**On the mean nearest-neighbour distance, elastic constant C33, elastic constant C11 and elastic constant C44 of crystals that contain boron**

Below are mean nearest-neighbour distance, elastic constant C33, elastic constant C11 and elastic constant C44 of 12 crystals that contain boron, all computed with SevenNet-l3i5+D3(BJ) using SevenNet.

```
crystal      structure  mean nearest-neighbour distance (Å)  C33 (GPa)  C11 (GPa)  C44 (GPa)
InCu2BSe4          I-4                               2.2333       89.6      89.95      26.28
GaCu2BSe4          I-4                               2.2001       90.9      91.79      30.35
AlCu2BSe4          I-4                               2.1988       96.2      94.21      32.12
AlB5As6          P-6m2                               2.0669       27.5     214.08       4.48
BaGaBCl2O3      P6_3/m                               1.9207       28.6     142.71       7.65
GaIn4BN6            P3                               1.8741      290.4     220.99      56.71
Rb3Ta3B2O12      P-62m                               1.8605      312.9     310.66      40.98
InBPN              R3m                               1.8071      251.6     233.04      18.41
InBN2            P-4m2                               1.7811      359.2     417.65      85.31
GaInB2N4         P-42m                               1.7429      390.1     296.46     112.23
LiPbBO4            I-4                               1.6369       82.3     120.13      36.51
BNO4               I-4                               1.3943      273.8     236.74     142.44
```

Broadly, a crystal with a larger mean nearest-neighbour distance has a lower elastic constant C11. This does not hold for Rb3Ta3B2O12 and LiPbBO4. Although Rb3Ta3B2O12 has the larger mean nearest-neighbour distance (1.8605 Å against 1.6369 Å), its elastic constant C11 of 310.66 GPa is higher than the 120.13 GPa of LiPbBO4.